For 12 crystals of three elements, the shear modulus, maximum zone-centre phonon frequency without LO shift, bulk modulus and mean nearest-neighbour distance were calculated with MACE-MPA-0, using MACE 0.3.16, and are collected in the following table.

| crystal | structure | shear modulus (GPa) | max. phonon at Γ, no LO shift (cm⁻¹) | bulk modulus (GPa) | mean nearest-neighbour distance (Å) |
|---|---|---|---|---|---|
| Mg2PBr | R-3m | 18.3 | 292 | 48.82 | 2.696 |
| Si2Ge3Pb | Cm | 24.1 | 312 | 54.30 | 2.464 |
| Li7InO4 | Pmmm | 27.6 | 865 | 56.06 | 1.930 |
| Al2B3As5 | R3m | 34.6 | 472 | 75.41 | 2.155 |
| Mg3Cd5O8 | Pm | 27.1 | 535 | 92.49 | 2.075 |
| ZrPtGe | half-Heusler | 55.7 | 205 | 164.29 | 2.683 |
| TiIrSi2 | Pmc2_1 | 39.0 | 422 | 165.65 | 2.389 |
| PdPt3Si4 | Amm2 | 69.7 | 366 | 181.08 | 2.425 |
| TiIrO4 | Cmmm | 71.4 | 664 | 206.98 | 1.998 |
| ZrV3O8 | C2/m | 91.4 | 773 | 211.54 | 1.942 |
| TiIrO4 | Pmmm | 63.9 | 690 | 212.65 | 1.985 |
| TiTa3O8 | P2/m | 75.6 | 633 | 216.47 | 1.993 |

A tendency can be seen for the bulk modulus to be higher where the shear modulus is higher. An exception is seen with TiIrO4 (Cmmm) and TiIrO4 (Pmmm): TiIrO4 (Cmmm) has the higher shear modulus (71.4 GPa against 63.9 GPa), yet its bulk modulus (206.98 GPa) is lower than that of TiIrO4 (Pmmm) (212.65 GPa). Of all crystals listed, ZrV3O8 has the highest shear modulus, at 91.4 GPa, and Mg2PBr the lowest, at 18.3 GPa.